**Computed distance to the site's neighbours, change in volume per atom and gap between filled and empty levels for a set of point defects in crystals that contain magnesium**

For 6 point defects in crystals that contain magnesium, the table reports the distance to the site's neighbours, change in volume per atom and gap between filled and empty levels. All entries come from r2SCANh calculations that we run in the unnamed code.

| crystal | crystal structure | defect | mean distance to neighbours (Å) | change in volume (%) | gap between filled and empty levels (eV) |
|---|---|---|---|---|---|
| BaMgF4 | Cmc2_1 | Cu-doped, cell of 24 atoms | 2.03 | −0.2 | 3.503 |
| Mg2VO3 | Immm | S-doped, cell of 36 atoms | 2.30 | 4.5 | 3.087 |
| MgInAg2F7 | Imma | Hg-doped, cell of 44 atoms | 2.32 | −0.1 | 0.726 |
| MgSiN2 | Pna2_1 | 12.5% Sb | 2.40 | 3.7 | 1.339 |
| MgTe | wurtzite | Co-doped, cell of 48 atoms | 2.66 | −0.7 | 2.712 |
| Mg3Pb4Se4S3 | R3m | As-doped, cell of 42 atoms | 2.85 | −0.5 | 0.000 |

A larger gap between filled and empty levels mostly goes with a smaller distance to the site's neighbours in this set. One exception is Co-doped MgTe: its gap between filled and empty levels is larger than that of Hg-doped MgInAg2F7 (2.712 eV against 0.726 eV), yet its distance to the site's neighbours is larger (2.66 Å against 2.32 Å). Of all entries, As-doped Mg3Pb4Se4S3 shows the largest distance to the site's neighbours, at 2.85 Å, while Cu-doped BaMgF4 shows the smallest distance to the site's neighbours, at 2.03 Å.